### Crystals of three elements and their calculated Young's modulus and density

The following table gives calculated values of Young's modulus and density for 12 crystals of three elements. The calculations were carried out in MACE at the MACE-MPA-0 level.

\begin{tabular}{lrrr}
\hline
crystal & structure & Young's modulus (GPa) & density (g/cm³) \\
\hline
Fe2CoNi9 & Cmmm & 270.71 & 8.7 \\
TaAlC2 & P4/mmm & 300.44 & 9.0 \\
Al2SbP & P-4m2 & 89.13 & 3.5 \\
Ti3VSi4 & Pmmm & 131.22 & 4.5 \\
Ti2Al3Rh & Pmm2 & 145.61 & 5.0 \\
YSbO4 & I4\_1/amd & 123.49 & 5.0 \\
Sc2AlGa & Cmmm & 111.90 & 4.0 \\
TiSiO4 & P-3m1 & 75.32 & 1.9 \\
TaFeO4 & P2\_1/c & 239.19 & 7.2 \\
TiMnFe4 & P-6m2 & 198.41 & 7.4 \\
MgCu4P2 & P4\_2/mnm & 90.07 & 5.8 \\
FeNi6Pt & P4/mmm & 245.11 & 10.7 \\
\hline
\end{tabular}

The density of FeNi6Pt, 10.7 g/cm³, is the highest in the set, whereas that of TiSiO4, 1.9 g/cm³, is the lowest. A general tendency emerges from the data, in that a higher Young's modulus is usually found in crystals with a higher density.

Not all crystals follow the trend, as MgCu4P2 and Ti3VSi4 show. The density is higher for MgCu4P2 (5.8 g/cm³ versus 4.5 g/cm³), but the Young's modulus of MgCu4P2, 90.07 GPa, is lower than that of Ti3VSi4, 131.22 GPa. For the 4 crystals that contain iron, the mean density is 8.5 g/cm³, and for all other crystals in the table it is 4.8 g/cm³.